# Minimum direct gap and effective electron mass of crystals that contain nitrogen

Calculations with LDA in CP2K 2026.2 yielded the minimum direct gap and effective electron mass of 7 crystals that contain nitrogen, which are listed below. Prior to these calculations, the geometries were relaxed with r2SCAN+rVV10. The mean atomic mass listed in the table follows from the composition and requires no calculation.

| crystal | structure | mean atomic mass (u) | minimum direct gap (eV) | electron mass (mₑ) |
|---|---|---|---|---|
| AlB2PN2 | Amm2 | 17.9 | 0.808 | 0.34 |
| GaBN2 | P-62m | 27.1 | 2.223 | 0.36 |
| GaB2PN2 | Amm2 | 25.1 | 0.902 | 0.34 |
| B2PN | C2/m | 16.7 | 1.094 | 0.25 |
| AlBN2 | Pmm2 | 16.5 | 2.958 | 0.51 |
| GaBN2 | C2/m | 27.1 | 2.560 | 0.49 |
| AlB2N3 | Cm | 15.1 | 2.885 | 0.96 |

The minimum direct gap tends to be larger where the effective electron mass is larger, although the trend is not strict. One departure from the trend involves AlB2PN2 and B2PN: AlB2PN2 has the larger effective electron mass of the two (0.34 mₑ versus 0.25 mₑ) but the smaller minimum direct gap (0.808 eV versus 1.094 eV). Those 3 crystals that contain phosphorus show a mean minimum direct gap of 0.935 eV, whereas the others show 2.656 eV.